Below are 9 point defects in crystals that contain tellurium with their change in volume per atom and distance to the site's neighbours. Every value comes from an LDA calculation in VASP.

```
crystal      crystal structure                                                              defect  change in volume (%)  mean distance to neighbours (Å)
Al2CdTe4                   I-4                                          Hg-doped, cell of 35 atoms                −0.024                            2.799
Cd3TeS2                   P3m1  As-doped, −3% biaxial strain in the (0001) plane, cell of 24 atoms                −0.738                            2.542
Zn3CdHg2Te6               P3m1                                          Ga-doped, cell of 36 atoms                 1.014                            2.732
TaWTe4                   P-6m2                      25% Br, −3% biaxial strain in the (0001) plane                −2.623                            2.661
Mo4Te2SeS5                P3m1                                                              25% Bi                 7.624                            2.693
GeSn4Te4Se                  Cm                                          Bi-doped, cell of 30 atoms                 0.155                            3.140
HgPbTeS                    R3m                                          Li-doped, cell of 32 atoms                −0.042                            2.670
CdHg2Te3                  C222                                          In-doped, cell of 24 atoms                 1.269                            2.834
Hg4TeSe2S                 Amm2                                                            12.5% Cu                −4.940                            2.416
```

As a rule, though not without exceptions, a larger change in volume per atom goes with a larger distance to the site's neighbours in this table. Mo4Te2SeS5 with 25% Bi and Bi-doped GeSn4Te4Se go against the tendency. With 7.624 % against 0.155 %, the change in volume per atom of Mo4Te2SeS5 with 25% Bi is larger, while its distance to the site's neighbours, 2.693 Å, is smaller than that of Bi-doped GeSn4Te4Se, 3.140 Å. The largest change in volume per atom belongs to Mo4Te2SeS5 with 25% Bi (7.624 %), the smallest change in volume per atom to Hg4TeSe2S with 12.5% Cu (−4.940 %).